The table below contains 11 crystals that contain selenium, together with their formation energy, mean nearest-neighbour distance and density as calculated in UPET 0.3.1 with PET-OMat-S. The column of mean atomic mass requires no calculation, as it is determined by the formula.

| crystal | structure | mean atomic mass (u) | formation energy (eV/atom) | mean nearest-neighbour distance (Å) | density (g/cm³) |
|---|---|---|---|---|---|
| Bi3SbTe5Se | Cm | 147 | -0.223 | 3.017 | 6.76 |
| Sn2Pb3Se2S3 | C2/m | 111 | -0.498 | 2.951 | 6.75 |
| Cd3Te2Se | C222 | 112 | -0.406 | 2.811 | 6.13 |
| Na6ZnSe4 | P6_3mc | 47 | -1.023 | 2.734 | 3.12 |
| VPbSe3 | P6_3/mmc | 99 | -0.435 | 2.694 | 6.91 |
| HfSnSe4 | Cmmm | 102 | -0.663 | 2.666 | 6.16 |
| Cs2Ni3Se4 | Fmmm | 84 | -0.659 | 2.631 | 4.98 |
| Ba2CuSe3 | P-6 | 96 | -1.074 | 2.622 | 3.93 |
| Mg2Cd6Se5S3 | Cm | 76 | -0.795 | 2.580 | 4.55 |
| Li2Sb2SeS3 | Pm | 54 | -0.645 | 2.553 | 3.97 |
| ZnCd3Se2S2 | Pm | 78 | -0.644 | 2.511 | 4.93 |

The largest mean nearest-neighbour distance in the table belongs to Bi3SbTe5Se, at 3.017 Å, and the smallest to ZnCd3Se2S2, at 2.511 Å. On the whole, a higher mean atomic mass goes together with a larger mean nearest-neighbour distance in this table. An exception is found in Ba2CuSe3 and Na6ZnSe4: although the mean atomic mass of Ba2CuSe3 is higher (96 u against 47 u), its mean nearest-neighbour distance is smaller than that of Na6ZnSe4 (2.622 Å against 2.734 Å).